# Point defects in crystals that contain oxygen: change in volume per atom, gap between filled and empty levels and distance to the site's neighbours

The table below lists the change in volume per atom, gap between filled and empty levels and distance to the site's neighbours of 11 point defects in crystals that contain oxygen, calculated with r2SCAN in the unnamed plane-wave code.

| crystal | crystal structure | defect | change in volume (%) | gap between filled and empty levels (eV) | mean distance to neighbours (Å) |
|---|---|---|---|---|---|
| GaCuO2 | Pna2_1 | Al-doped, cell of 32 atoms | −0.80 | 0.36 | 1.77 |
| Ca2In2O5 | Ima2 | Ge-doped, cell of 36 atoms | −0.50 | 0.00 | 1.79 |
| TiO2 | I4_1/amd | Cu-doped, cell of 54 atoms | −0.27 | 0.44 | 1.92 |
| AlGa3O6 | R3 | 8.33% Ge | 1.30 | 0.00 | 2.06 |
| Sr4TaAlO8 | C2/m | 12.5% N | 1.50 | 1.26 | 2.07 |
| MgGaInO4 | R3m | Sn-doped, cell of 28 atoms | 1.02 | 0.00 | 2.13 |
| ZrO2 | I4_1/amd | 12.5% F | 2.01 | 0.00 | 2.24 |
| MgVO2 | C2/m | Y-doped, cell of 32 atoms | 3.18 | 0.00 | 2.26 |
| Sc2O3 | R-3c | 6.25% Pb | 1.96 | 0.42 | 2.33 |
| Mg6CdO7 | R-3m | 14.3% Cl | 24.07 | 0.00 | 2.82 |
| Cs2O | Pnnm | Cl-doped, cell of 24 atoms | 13.46 | 0.00 | 3.32 |

As a general tendency, rather than a rule, the crystals with a larger change in volume per atom are also those with a larger distance to the site's neighbours. Compared with Sn-doped MgGaInO4, AlGa3O6 with 8.33% Ge has the larger change in volume per atom (1.30 % against 1.02 %) and nevertheless the smaller distance to the site's neighbours (2.06 Å against 2.13 Å), contrary to the tendency. The largest distance to the site's neighbours in the table belongs to Cl-doped Cs2O, at 3.32 Å, while the smallest is that of Al-doped GaCuO2, at 1.77 Å.